For 11 elemental crystals, the table gives the density of states near the Fermi level, Fermi velocity and volume per atom that VASP yields at the PBE+SOC level.

| crystal | DOS within 0.2 eV of the Fermi level (states/eV per atom) | mean Fermi velocity (×10⁵ m/s) | volume per atom (Å³) |
|---|---|---|---|
| W (bcc) | 0.43 | 7.7 | 16.22 |
| Na (hcp) | 0.46 | 10.3 | 36.83 |
| Bi (Pm-3m) | 0.62 | 11.5 | 36.04 |
| Mo (bcc) | 0.63 | 7.8 | 15.83 |
| Ru (hcp) | 0.84 | 6.3 | 13.67 |
| Ti (hcp) | 1.10 | 2.7 | 17.34 |
| Ta (bcc) | 1.41 | 5.7 | 18.27 |
| Nb (bcc) | 1.57 | 5.4 | 18.31 |
| Lu (hcp) | 1.73 | 2.8 | 28.98 |
| Y (hcp) | 1.98 | 2.6 | 32.80 |
| Ti (bcc) | 2.32 | 3.0 | 17.19 |

Na shows the largest volume per atom in the table (36.83 Å³), while Ru shows the smallest (13.67 Å³). The volume per atom does not follow the density of states near the Fermi level in any clear way here.